The bulk modulus, shear modulus, minimum optical phonon frequency and volume per atom in the following table were computed in SevenNet 0.13.0 with SevenNet-l3i5, for 7 crystals that contain nickel.

\begin{tabular}{lrrrrr}
\hline
crystal & structure & bulk modulus (GPa) & shear modulus (GPa) & min. optical phonon at Γ (cm⁻¹) & volume per atom (Å³) \\
\hline
TaCoNiIr & Pmmm & 250 & 67 & 85 & 13.3 \\
Al6NiRh2Ru3 & Immm & 206 & 65 & 95 & 13.3 \\
Mn2FeNi & P2/m & 221 & 94 & 101 & 10.7 \\
Mn3Ni3SbP2 & P-6 & 150 & 48 & 102 & 12.6 \\
TiAl2Ni & P3m1 & 114 & 23 & 117 & 14.9 \\
V6NiGe & Pm-3 & 182 & 43 & 134 & 13.2 \\
Ti2Ni2SiGe & Pmn2\_1 & 162 & 61 & 111 & 13.6 \\
\hline
\end{tabular}

V6NiGe has the highest minimum optical phonon frequency in the table, 134 cm⁻¹, and TaCoNiIr the lowest, 85 cm⁻¹. The minimum optical phonon frequency and the shear modulus mostly move in opposite directions here: when the minimum optical phonon frequency is higher, the shear modulus tends to be lower.

This does not hold for Mn2FeNi and TaCoNiIr. Although Mn2FeNi has a higher minimum optical phonon frequency, 101 cm⁻¹ against 85 cm⁻¹, its shear modulus of 94 GPa is higher than the 67 GPa of TaCoNiIr. Mn2FeNi and Mn3Ni3SbP2 are a useful pair here: almost the same minimum optical phonon frequency (101 cm⁻¹ versus 102 cm⁻¹), but a clearly different shear modulus (94 GPa versus 48 GPa).